Calculated elastic constant C12, minimum optical phonon frequency and elastic constant C11 of crystals of space group P-3m1

UPET 0.3.1 calculations with PET-OMat-S gave the elastic constant C12, minimum optical phonon frequency and elastic constant C11 of the 17 crystals of space group P-3m1 in the table.

```
crystal,C12 (GPa),min. optical phonon at Γ (cm⁻¹),C11 (GPa)
TiTa5C6,177,70.24,536.55
ZrW2N3,198,81.11,405.31
LiCu4S4,70,23.83,123.92
LuScMn2O6,137,-37.74,240.25
Cr5NiTe6,40,37.82,86.66
ZrWN2,158,131.39,479.53
AuPd5Sn6,85,40.07,103.99
SrTi2Si2,60,105.21,76.70
Fe3Co4Ni2Sn3,124,34.79,219.41
BaSnP2O8,76,-110.20,162.43
Hf4Cr2CN,120,39.54,276.35
SrAg2S2,41,58.52,92.06
Ni2RuSi6,131,65.52,187.61
TiPdTe4,29,20.82,64.19
Hf2TiC3,124,116.87,448.71
TlIr2Sn2,92,54.56,160.32
Mn3HgTe4,10,15.07,39.73
```

ZrW2N3 has the highest elastic constant C12 in the table (198 GPa), and Mn3HgTe4 has the lowest elastic constant C12 (10 GPa). Crystals with a higher elastic constant C12 tend to have a higher elastic constant C11.

Not every pair fits. Although the elastic constant C12 of Ni2RuSi6 is higher than that of Hf4Cr2CN (131 GPa, 120 GPa), its elastic constant C11, 187.61 GPa, is lower than the 276.35 GPa of Hf4Cr2CN. The same deviation occurs for LuScMn2O6 and Hf2TiC3. With 137 GPa against 124 GPa, LuScMn2O6 has the higher elastic constant C12, yet its elastic constant C11 of 240.25 GPa is lower than the 448.71 GPa of Hf2TiC3. Mean elastic constant C12: 26 GPa for the 3 crystals that contain tellurium, 114 GPa for the remaining ones. The table lists imaginary phonon frequencies as negative numbers. Any such value means the structure is unstable in this form.